The table lists the estimated Vickers hardnesses of 16 crystals that contain aluminium, calculated with GFN1-xTB in tblite 0.8.0. Unlike the other columns, the mean atomic mass comes from the formula, not from the calculations.

```
crystal            estimated Vickers hardness (GPa)  mean atomic mass (u)
Al6GaBP8 (P1)                                   5.9                  30.6
GaAlP2 (R3m)                                    5.8                  39.7
AlP (wurtzite)                                  5.6                  29.0
Al2AsP (P2_13)                                  5.5                  40.0
Al4GaInP6 (C222)                                5.2                  39.9
Al2GaInP4 (Pm)                                  5.0                  45.3
AlGa2In2P5 (C222)                               5.0                  55.1
Al8As5P3 (P2)                                   4.9                  42.7
Al3Ga3As4P2 (P1)                                4.9                  54.3
AlGa2In3P6 (Cm)                                 4.8                  58.1
AlGa2As2P (P3m1)                                4.7                  57.9
GaAlAs2 (P-4m2)                                 4.4                  61.6
Al2GaAs3 (Cm)                                   4.3                  58.1
GaAl3As4 (P-43m)                                4.3                  56.3
Al2Ga2SbAs2P (P2)                               4.0                  62.0
Al2In2AsP3 (Cmm2)                               3.5                  56.4
```

Crystals with a higher mean atomic mass tend to have a lower estimated Vickers hardness. One departure from this trend concerns GaAlAs2 and Al2In2AsP3. Although the mean atomic mass of GaAlAs2 is higher (61.6 u versus 56.4 u), its estimated Vickers hardness is higher (4.4 GPa versus 3.5 GPa). Of the crystals listed, 9 contain arsenic. Their estimated Vickers hardness averages 4.5 GPa, that of the others 5.3 GPa. At the top of the estimated Vickers hardness scale stands Al6GaBP8 with 5.9 GPa, at the bottom Al2In2AsP3 with 3.5 GPa.